Using SIESTA 5.4.2 and PBE, the band gap and effective electron mass were calculated for 8 crystals that contain boron, as listed in the table below.

<table>
<tr><th>crystal</th><th>structure</th><th>band gap (eV)</th><th>electron mass (mₑ)</th></tr>
<tr><td>Na7LiB4O10</td><td>P1</td><td>3.69</td><td>0.539</td></tr>
<tr><td>CaSnB2O6</td><td>R-3</td><td>3.60</td><td>0.734</td></tr>
<tr><td>LaAl2BO6</td><td>R32</td><td>2.78</td><td>0.445</td></tr>
<tr><td>Sr2BN2Cl</td><td>R-3m</td><td>2.49</td><td>0.419</td></tr>
<tr><td>Sc4InB2N7</td><td>Cm</td><td>0.89</td><td>0.661</td></tr>
<tr><td>AlBAs2</td><td>P-4m2</td><td>0.76</td><td>0.210</td></tr>
<tr><td>LaIn2BO6</td><td>R32</td><td>0.50</td><td>0.391</td></tr>
<tr><td>GaBP2</td><td>P3m1</td><td>0.41</td><td>0.320</td></tr>
</table>

The effective electron mass ranges from 0.210 mₑ for AlBAs2 up to 0.734 mₑ for CaSnB2O6. As a rule, the effective electron mass and the band gap go up together here, though not in every case. It does not hold for Sc4InB2N7 and LaAl2BO6. Here the crystal with the larger effective electron mass, Sc4InB2N7 (0.661 mₑ against 0.445 mₑ), is also the one whose band gap is smaller (0.89 eV against 2.78 eV).